This table gives calculated values of the Fermi velocity, density of states near the Fermi level and lattice parameter a for 10 crystals of the WC type, obtained with PBEsol in Quantum ESPRESSO 7.5. The mean atomic mass follows from the formula of each crystal and therefore does not depend on the calculations.

| crystal | mean Fermi velocity (×10⁵ m/s) | DOS within 0.2 eV of the Fermi level (states/eV per atom) | mean atomic mass (u) | a (Å) |
|---|---|---|---|---|
| PbBi | 11.504 | 0.55 | 208.1 | 3.419 |
| PbSb | 11.227 | 0.55 | 164.5 | 3.346 |
| SiC | 10.849 | 0.28 | 20.0 | 2.844 |
| PbAs | 9.354 | 0.59 | 141.1 | 3.274 |
| PbTe | 5.178 | 0.33 | 167.4 | 4.325 |
| GaN | 5.011 | 0.26 | 41.9 | 2.941 |
| MoB | 4.257 | 0.90 | 53.4 | 2.936 |
| VAl | 3.631 | 0.69 | 39.0 | 2.730 |
| ZrGa | 3.422 | 1.15 | 80.5 | 3.066 |
| YZr | 2.604 | 1.50 | 90.1 | 3.360 |

No crystal in the table exceeds the lattice parameter a of PbTe, which is 4.325 Å, and none falls below that of VAl, which is 2.730 Å. In most of the table, where the mean atomic mass is higher, the lattice parameter a is larger as well.

Compare PbBi (mean atomic mass 208.1 u, lattice parameter a 3.419 Å) with PbTe (mean atomic mass 167.4 u, lattice parameter a 4.325 Å). The mean atomic mass is higher for PbBi, but the lattice parameter a is smaller, contrary to the tendency. The 4 crystals that contain lead have a mean lattice parameter a of 3.591 Å. For the others the mean is 2.979 Å. The members of the series PbAs 3.274 Å, PbSb 3.346 Å, PbBi 3.419 Å differ in a single element, taken from successive periods of one group. The lattice parameter a grows from each member to the next.